Crystals of space group P1, band gap and mean nearest-neighbour distance

Computed with r2SCAN (VASP): band gap and mean nearest-neighbour distance for 11 crystals of space group P1.

| crystal | band gap (eV) | mean nearest-neighbour distance (Å) |
|---|---|---|
| Cd2GeSnAs4 | 0.0 | 2.5129 |
| CuAg2HgAs2S6 | 0.0 | 2.3314 |
| PtSn3P2 | 0.0 | 2.5209 |
| TiTaNbCN2 | 0.0 | 2.0886 |
| Zn4Sn4SbP7 | 0.7 | 2.4248 |
| Y2Sc4AlGaN8 | 1.0 | 2.1450 |
| Rb4B4Se9S3 | 2.0 | 2.2985 |
| Li2AlGaTe2Se2 | 2.5 | 2.5088 |
| Al3Ga2InN6 | 2.8 | 1.9162 |
| TeH2O3 | 4.0 | 1.2450 |
| SiGeSO3 | 4.2 | 1.7279 |

A larger band gap usually goes with a smaller mean nearest-neighbour distance. An exception: Li2AlGaTe2Se2 has a larger band gap than TiTaNbCN2 (2.5 eV, 0.0 eV), and still its mean nearest-neighbour distance is larger (2.5088 Å, 2.0886 Å). Calculations like these don't show whether all of these crystals can be made, and some exist only on paper.